Density and volume per atom of crystals of two elements

Below you'll find the density and volume per atom of 11 crystals of two elements. Everything was calculated in the unnamed plane-wave code at the PBE level. The mean atomic mass is fixed by the formula alone and isn't an output of the calculations.

```
crystal,structure,density (g/cm³),volume per atom (Å³),mean atomic mass (u)
RbIr,Cmcm,6.6,34.8,138.84
MnSb,zinc blende,5.0,29.5,88.35
Ge2Se3,R-3c,5.3,24.0,76.43
Ge2As,I4/mmm,6.2,19.8,73.39
ZrB2,P4_2/nnm,3.5,17.8,37.61
InCo2,I4/mmm,7.4,17.4,77.56
NiSi3,I4/mmm,4.6,13.0,35.74
Hf2C5,Pmmm,9.2,10.8,59.58
V2O,Pnnm,6.2,10.6,39.29
B5C2,P31m,2.2,8.5,11.15
BeC,Cmcm,2.6,6.6,10.51
```

In most cases, a crystal with a larger volume per atom also has a higher mean atomic mass. One exception is Ge2As against InCo2: Ge2As has the larger volume per atom (19.8 Å³ versus 17.4 Å³), but its mean atomic mass is lower, 73.39 u versus 77.56 u. RbIr has the largest volume per atom here, 34.8 Å³. At the other end is BeC, with 6.6 Å³.